A table of formation energy and volume per atom for crystals that contain cobalt

We calculated the formation energy and volume per atom for 13 crystals that contain cobalt and collected the results in the table below. The method was PBEsol, and the program was CP2K 2026.2.

```
crystal	structure	formation energy (eV/atom)	volume per atom (Å³)
FeCo2NiB4	Pm	-0.438	7.6
CoRe2B2	P4/mbm	-0.300	9.8
Na3Co3GeO8	P2/m	-1.468	10.2
CoNi3SiGe	P3m1	-0.362	11.1
TiAlCo4	F-43m	-0.299	11.5
NbCo2Ni	P4/mmm	-0.234	11.7
Ti3Co4Rh	R-3m	-0.384	12.3
Co2WMo	Cmmm	0.031	12.6
CoRu3	Pmm2	0.079	12.6
Ti2Co3PtIr2	C2/m	-0.494	12.9
CoNiRuSi6	I4mm	-0.436	13.5
TiAl5Co	P4/mmm	-0.405	15.1
InCoTeSe	P3m1	-0.145	22.2
```

Sorting the crystals by formation energy did not put the volume per atom in any clear order. Of all the crystals, CoRu3 had the highest formation energy (0.079 eV/atom), while Na3Co3GeO8 had the lowest (-1.468 eV/atom). The formation energy alone did not fix the volume per atom. For example, FeCo2NiB4 (-0.438 eV/atom) and CoNiRuSi6 (-0.436 eV/atom) were very close in formation energy, but their volume per atom values, 7.6 Å³ and 13.5 Å³, were clearly apart.